This table reports calculated band gap and effective hole mass for 8 crystals that contain zirconium. The calculations used mBJ in VASP. The crystal structures had been relaxed beforehand with PBE. The column for mean atomic mass is derived from the formula and does not depend on the calculations.

```json
[
  {"crystal": "ZrTiSn2O6", "structure": "Pmm2", "band gap (eV)": 2.2, "hole mass (mₑ)": 0.65, "mean atomic mass (u)": 47.25},
  {"crystal": "ZrTiGe2O6", "structure": "Pmm2", "band gap (eV)": 2.6, "hole mass (mₑ)": 0.93, "mean atomic mass (u)": 38.03},
  {"crystal": "ZrTiPb2O6", "structure": "Imm2", "band gap (eV)": 3.1, "hole mass (mₑ)": 0.66, "mean atomic mass (u)": 64.95},
  {"crystal": "SrZrTiPbO6", "structure": "Pmm2", "band gap (eV)": 3.1, "hole mass (mₑ)": 0.69, "mean atomic mass (u)": 52.99},
  {"crystal": "ZrHf2Pb3O9", "structure": "Cmm2", "band gap (eV)": 3.3, "hole mass (mₑ)": 0.74, "mean atomic mass (u)": 80.92},
  {"crystal": "ZrSnPb2O6", "structure": "R3m", "band gap (eV)": 3.9, "hole mass (mₑ)": 1.10, "mean atomic mass (u)": 72.03},
  {"crystal": "MgZr2ZnO6", "structure": "R3", "band gap (eV)": 5.2, "hole mass (mₑ)": 2.29, "mean atomic mass (u)": 36.81},
  {"crystal": "ZrHfO4", "structure": "P-4m2", "band gap (eV)": 5.3, "hole mass (mₑ)": 1.59, "mean atomic mass (u)": 55.62}
]
```

The data show a tendency for the band gap to be larger in crystals whose effective hole mass is larger. ZrTiGe2O6 and ZrTiPb2O6 depart from this tendency. ZrTiGe2O6 has the larger effective hole mass (0.93 mₑ against 0.66 mₑ), yet its band gap (2.6 eV) is smaller than that of ZrTiPb2O6 (3.1 eV). Separating the 4 crystals that contain titanium from the others gives mean effective hole mass values of 0.73 mₑ and 1.43 mₑ, respectively. The effective hole mass ranges from 0.65 mₑ for ZrTiSn2O6 to 2.29 mₑ for MgZr2ZnO6.